The table below gives calculated maximum gap near the Fermi level and change in volume per atom for 14 point defects in crystals that contain carbon, obtained with r2SCAN as implemented in VASP 6.6.1.

| crystal | crystal structure | defect | max. gap near the Fermi level (eV) | change in volume (%) |
|---|---|---|---|---|
| GeC | P3m1 | P-doped, cell of 30 atoms | 1.92 | 3.87 |
| Al4C3 | R-3m | Cd-doped, cell of 28 atoms | 2.29 | 2.71 |
| Si6GeC5 | P31m | Sn-doped, cell of 36 atoms | 1.76 | 2.24 |
| TiSiC2 | P3m1 | P-doped, cell of 48 atoms | 0.72 | 2.16 |
| ScAl3C3 | P6_3/mmc | Sn-doped, cell of 42 atoms | 0.39 | 1.54 |
| HfSiC2 | R3m | Al-doped, cell of 28 atoms | 1.61 | 0.99 |
| K2PtC2 | P-3m1 | Au-doped, cell of 30 atoms | 0.88 | 0.66 |
| SnC | P6_3mc | 6.25% N | 0.46 | 0.26 |
| Sc4C3 | I-43d | Na-doped, cell of 28 atoms | 0.64 | -0.07 |
| NaCNO | R3m | 12.5% Mg | 4.85 | -0.20 |
| K2CaC2O6 | R-3m | 12.5% Sr | 4.74 | -0.31 |
| ZrSiC2 | P6_3mc | 6.25% N | 1.13 | -0.51 |
| SiC | P3m1 | 5% N | 1.68 | -0.53 |
| CaC2 | C2/c | 25% N | 1.95 | -6.02 |

At 4.85 eV, the maximum gap near the Fermi level of NaCNO with 12.5% Mg is the largest in the table, whereas that of Sn-doped ScAl3C3, at 0.39 eV, is the smallest. No consistent link between change in volume per atom and maximum gap near the Fermi level is apparent in these data.